### Calculated minimum direct gaps of crystals that contain germanium

I run PBE calculations in FLEUR for 14 crystals that contain germanium, and the table shows the resulting minimum direct gaps. I relaxed the crystal structures beforehand with PBEsol, a different method from the one behind these values. The column with the mean atomic mass needs no calculation beyond the formula. The calculations do not tell us whether every one of these crystals can be made, and some are known only on paper.

| crystal | structure | minimum direct gap (eV) | mean atomic mass (u) |
|---|---|---|---|
| YNbGe2O8 | I-4 | 3.010 | 37.92 |
| TiGeO3 | cubic perovskite | 2.152 | 33.70 |
| CaMgGe | half-Heusler | 1.183 | 45.67 |
| Si7Ge | Amm2 | 0.637 | 33.65 |
| GeSnO4 | P2_1/c | 1.059 | 42.56 |
| RuGe | P2_13 | 0.259 | 86.85 |
| GePb2Te3 | P3m1 | 0.525 | 144.97 |
| Si2GeSn | P-4m2 | 0.249 | 61.88 |
| Li8GeO6 | R-3 | 4.311 | 14.94 |
| ZrGeO4 | R-3m | 2.183 | 37.98 |
| CsTlGe2Cl6 | P4/mmm | 0.603 | 69.53 |
| Mg2SiGeO6 | R3 | 4.888 | 24.53 |
| GeSnO4 | Pnc2 | 1.458 | 42.56 |
| GeO2 | I4_1/amd | 2.960 | 34.88 |

The minimum direct gap is largest for Mg2SiGeO6, at 4.888 eV, and smallest for Si2GeSn, at 0.249 eV. On the whole, the mean atomic mass falls as the minimum direct gap rises: where the minimum direct gap is larger, the mean atomic mass tends to be lower. ZrGeO4 and Si7Ge go against this: ZrGeO4 has the larger minimum direct gap (2.183 eV against 0.637 eV), yet its mean atomic mass is higher, 37.98 u against 33.65 u. Of the crystals in the table, 8 contain oxygen. Their mean minimum direct gap is 2.753 eV, against 0.576 eV for the others.